The rows hold 7 crystals of space group Cc. Their band gap and volume per atom are calculated values, obtained with PBE in SIESTA. The mean atomic masses need no calculation. The formulas fix them.

| crystal | band gap (eV) | volume per atom (Å³) | mean atomic mass (u) |
|---|---|---|---|
| SiCO4 | 6.27 | 12.1 | 17.3 |
| Ga3P2N | 0.83 | 17.7 | 47.5 |
| InAgTeS | 0.22 | 30.4 | 95.6 |
| AlGa2N3 | 2.35 | 11.5 | 34.7 |
| TaNb3P4 | 0.00 | 16.0 | 72.9 |
| ReMoO5 | 0.00 | 11.8 | 51.7 |
| GeSn3 | 0.00 | 30.7 | 107.2 |

The volume per atom of GeSn3 is the largest here, at 30.7 Å³. That of AlGa2N3 is the smallest, at 11.5 Å³. Crystals with a higher mean atomic mass tend to have a larger volume per atom. One exception is AlGa2N3. Its mean atomic mass is higher than that of SiCO4, 34.7 u against 17.3 u. Yet its volume per atom is smaller, 11.5 Å³ against 12.1 Å³.

Volumes from PBE tend to be slightly too large, so densities come out slightly low.